The change in volume per atom and distance to the site's neighbours of 9 point defects in crystals that contain titanium are given below. These values come from calculations with SevenNet-0 in SevenNet.

| crystal | crystal structure | defect | change in volume (%) | mean distance to neighbours (Å) |
|---|---|---|---|---|
| TiO2 | Pnma | 12.5% Sb | 2.94 | 2.029 |
| Sr2ZrTiO6 | I4/m | 16.7% N | 2.44 | 2.100 |
| TiC | rock salt | N-doped, cell of 54 atoms | −0.26 | 2.181 |
| TiFe | CsCl type | Ag-doped, cell of 32 atoms | 1.76 | 2.692 |
| TiVBe4 | F-43m | 12.5% Zr | 1.23 | 2.698 |
| Ti3Ir | Pm-3n | Fe-doped, cell of 32 atoms | −0.82 | 2.747 |
| TiGe2 | Fddd | 25% Ta | 0.60 | 2.807 |
| TiAl | P4/mmm | W-doped, cell of 32 atoms | −0.61 | 2.822 |
| Ti3Al2W3C4 | P-3m1 | 16.7% Fe | −1.02 | 2.927 |

- For TiO2 with 12.5% Sb the change in volume per atom is 2.94 %, the largest value in the table. For Ti3Al2W3C4 with 16.7% Fe it is −1.02 %, the smallest value.
- Next we compare the change in volume per atom with the distance to the site's neighbours. Crystals with a larger change in volume per atom mostly have a smaller distance to the site's neighbours.
- TiVBe4 with 12.5% Zr and N-doped TiC run against this tendency. Although TiVBe4 with 12.5% Zr has the larger change in volume per atom (1.23 %, compared with −0.26 % for N-doped TiC), its distance to the site's neighbours of 2.698 Å is larger than the 2.181 Å of N-doped TiC.